The table below gives elastic constant C33, density of states near the Fermi level and longitudinal speed of sound for 8 crystals of three elements, calculated with AM05 using SIESTA.

\begin{tabular}{lrrrr}
\hline
crystal & structure & C33 (GPa) & DOS within 0.2 eV of the Fermi level (states/eV per atom) & longitudinal speed of sound (km/s) \\
\hline
TaNbC2 & P4/mmm & 718.83 & 0.3 & 7.419 \\
MoSiAs & P4/nmm & 300.50 & 0.6 & 6.402 \\
Zr2BC & R-3m & 316.51 & 0.4 & 7.515 \\
MgSn2Bi2 & R-3m & 50.84 & 0.4 & 2.997 \\
CdCuS2 & P3m1 & 120.71 & 0.6 & 4.234 \\
TaMoC2 & P4/mmm & 743.12 & 0.4 & 7.312 \\
InCu2Sb & P-6m2 & 159.22 & 0.3 & 3.969 \\
Cd2NF & R-3m & 118.66 & 0.2 & 4.359 \\
\hline
\end{tabular}

Across the table, a higher elastic constant C33 tends to go with a higher longitudinal speed of sound. TaMoC2 and Zr2BC are an example where the tendency fails: the elastic constant C33 of TaMoC2 is higher (743.12 GPa against 316.51 GPa), and still its longitudinal speed of sound, 7.312 km/s, is lower than the 7.515 km/s found for Zr2BC. A further exception is InCu2Sb. Its elastic constant C33 is higher than that of Cd2NF (159.22 GPa against 118.66 GPa), but its longitudinal speed of sound is lower (3.969 km/s against 4.359 km/s). Zr2BC has the highest longitudinal speed of sound in the table, at 7.515 km/s. The lowest longitudinal speed of sound belongs to MgSn2Bi2, at 2.997 km/s. On average, the longitudinal speed of sound is 7.415 km/s for the 3 crystals that contain carbon, and 4.392 km/s for the rest.